The table lists the work function, density of states near the Fermi level and mean nearest-neighbour distance of 10 films with (11-20) faces. All values were calculated with PBE in the unnamed code.

| crystal | crystal structure | film | work function (eV) | DOS within 0.2 eV of the Fermi level (states/eV per atom) | mean nearest-neighbour distance (Å) |
|---|---|---|---|---|---|
| NbN(11-20) | WC type | 10.4 Å | 4.0 | 0.47 | 2.17 |
| ZnCuS2(11-20) | P3m1 | 7.5 Å | 5.8 | 0.48 | 2.24 |
| MoSiC2(11-20) | P3m1 | 7.8 Å | 4.6 | 0.51 | 1.90 |
| Al4CoAg(11-20) | R-3m | 8.3 Å | 4.4 | 0.53 | 2.42 |
| In4AuPt(11-20) | R-3m | 4.6 Å | 4.1 | 0.54 | 2.79 |
| TaVC2(11-20) | R-3m | 7.7 Å | 4.0 | 0.64 | 2.06 |
| Al2Ni3Sn(11-20) | – | 8 Å, Sn at the surface | 4.4 | 0.72 | 2.46 |
| TiAl4(11-20) | R-3m | 4.4 Å | 4.0 | 0.72 | 2.74 |
| LiZr3Hf2(11-20) | – | 10 Å, Li at the surface | 3.1 | 1.13 | 3.06 |
| LaY(11-20) | P3m1 | 3.7 Å | 2.8 | 2.63 | 3.47 |

The mean nearest-neighbour distance tends to be larger in crystals whose density of states near the Fermi level is higher. MoSiC2(11-20) and NbN(11-20) go against this tendency. The density of states near the Fermi level of MoSiC2(11-20) is higher (0.51 states/eV per atom against 0.47 states/eV per atom), yet its mean nearest-neighbour distance is smaller (1.90 Å against 2.17 Å). LaY(11-20) has the highest density of states near the Fermi level, at 2.63 states/eV per atom, and NbN(11-20) the lowest, at 0.47 states/eV per atom.